Table of density and density of states near the Fermi level for crystals of space group C2/m

The table lists density and density of states near the Fermi level for 17 crystals of space group C2/m. All values were calculated with r2SCAN in the unnamed plane-wave code.

| crystal | density (g/cm³) | DOS within 0.2 eV of the Fermi level (states/eV per atom) |
|---|---|---|
| Al5Ni | 3.69 | 0.365 |
| Sc6As2S | 4.09 | 0.897 |
| Ba2PbBiS6 | 5.25 | 0.390 |
| In2Se3 | 5.63 | 0.093 |
| Al2CuRh | 6.75 | 0.326 |
| GaBSb2 | 6.84 | 0.410 |
| Ni3Se4 | 7.02 | 0.553 |
| Nb4AlN5 | 7.52 | 0.293 |
| HfTi3N4 | 7.79 | 0.405 |
| Fe4Ni3 | 8.16 | 0.670 |
| Ni3Sn2Sb2 | 8.60 | 0.397 |
| TiWGe | 10.39 | 0.357 |
| Nb4W2C3 | 10.60 | 0.405 |
| ZnAlIr4B4 | 13.41 | 0.203 |
| HfTa2CrW2 | 15.54 | 0.412 |
| TaW7 | 18.91 | 0.351 |
| ReW7 | 19.39 | 0.538 |

Knowing the density of states near the Fermi level of a crystal in this table says little about its density. The density of states near the Fermi level is almost equal for TiWGe (0.357 states/eV per atom) and TaW7 (0.351 states/eV per atom). The density, however, is 10.39 g/cm³ for the first and 18.91 g/cm³ for the second.